**Computed electron affinity and minimum direct gap of selected films with (0001) faces**

The following table summarises the electron affinity and minimum direct gap of 18 films with (0001) faces, each calculated with PBE as implemented in Quantum ESPRESSO. The crystal structures used here had been relaxed beforehand with PBEsol.

```
crystal	crystal structure	film	electron affinity (eV)	minimum direct gap (eV)
SnO2(0001)	P3_121	6.3 Å	6.274	1.6
AlCoO3(0001)	R-3	8.6 Å	5.477	1.4
In2O3(0001)	–	10 Å, In at the surface	5.052	1.5
GeO2(0001)	P3_221	9.5 Å	4.870	3.4
SiO2(0001)	–	7 Å, O at the surface	4.809	3.7
Si2SO3(0001)	–	7 Å, S at the surface	4.208	2.9
Si2SeO3(0001)	–	7 Å, Se at the surface	4.023	2.4
Ga2O3(0001)	–	9 Å, Ga at the surface	3.929	3.0
Ge(0001)	P6_3/mmc	6.6 Å, H-capped	3.887	0.7
Si3N4(0001)	P6_3/m	5.8 Å	3.878	2.3
CO2(0001)	P3_221	7.7 Å	3.851	5.6
Si15Sb2N18(0001)	–	7 Å, Sb at the surface	3.674	1.6
Sc2O3(0001)	P-3m1	11.1 Å	3.048	4.0
YIn3O6(0001)	–	10 Å, Y at the surface	1.823	2.1
ScGa3O6(0001)	–	9 Å, Sc at the surface	1.385	2.6
La2O3(0001)	P-3m1	12.1 Å	1.360	4.2
Y2O3(0001)	R-3c	14.9 Å	1.218	2.3
YGa3O6(0001)	–	9 Å, Y at the surface	1.139	1.5
```

Knowing the minimum direct gap of a crystal in this set tells one little about its electron affinity. Of all entries, SnO2(0001) shows the largest electron affinity, at 6.274 eV, while YGa3O6(0001) shows the smallest electron affinity, at 1.139 eV. The mean electron affinity is 1.393 eV for the 3 crystals that contain yttrium and 3.982 eV for all other entries.